# Table of density, net spin moment per atom and mean nearest-neighbour distance for crystals of space group I4/mmm

This entry recorded the density, net spin moment per atom and mean nearest-neighbour distance of 7 crystals of space group I4/mmm. All values were calculated at the PBEsol level with GPAW.

| crystal | density (g/cm³) | net moment per atom (μB) | mean nearest-neighbour distance (Å) |
|---|---|---|---|
| HfCr2N3 | 9.15 | 0.888 | 2.0322 |
| K2CuF4 | 3.42 | 0.000 | 2.1731 |
| SrCo2P2 | 5.56 | 0.124 | 2.3860 |
| Co | 9.17 | 1.720 | 2.4051 |
| GaFe3 | 8.64 | 0.359 | 2.4681 |
| Cs2CuCl4 | 3.87 | 0.076 | 2.6828 |
| VPt3 | 18.29 | 0.124 | 2.7170 |

No crystal in the table exceeded VPt3 in density, which came to 18.29 g/cm³, and none fell below K2CuF4, at 3.42 g/cm³. Crystals with a larger net spin moment per atom tended to have a higher density as well. Not every crystal followed this tendency. HfCr2N3, with a net spin moment per atom of 0.888 μB, had a larger net spin moment per atom than VPt3 (0.124 μB), yet its density of 9.15 g/cm³ was lower than the 18.29 g/cm³ of VPt3.